Crystals that contain selenium: band gaps

The following 17 crystals that contain selenium were calculated with revTPSS in VASP 6.6.1, and the table reports their band gaps. Before these calculations, all structures were relaxed with PBEsol. The mean atomic mass given in the table is derived from the composition alone.

```
crystal,structure,band gap (eV),mean atomic mass (u)
LiGaSe2,P-3m1,0.74,58.7
Mn2Se3,R-3c,0.00,69.4
YAlSe3,P6_3/mmc,0.36,70.6
FeSe2,Pnnm,0.57,71.3
YNbSe4,P-4m2,0.00,82.9
Nb2Se5,Pmm2,0.00,83.0
Zn2CdHgSe2S2,Pm,0.60,83.2
CsKSe,half-Heusler,2.28,83.7
MgCdTeSe,I2_12_12_1,1.54,85.8
ZnCd3Se4,P3m1,0.87,89.8
Zn2CdHgSe4,Pm,0.44,95.0
LiLu4AlSe8,F-43m,0.76,97.5
Hg4Pb4SeS7,Cm,1.18,120.9
HgSe,zinc blende,0.00,139.8
Hg2TeSe,P-4m2,0.00,151.9
Pb2TeSe,R-3m,0.53,155.2
Hg4Te3Se,P-43m,0.00,158.0
```

In this set of crystals, the mean atomic mass shows no clear dependence on the band gap.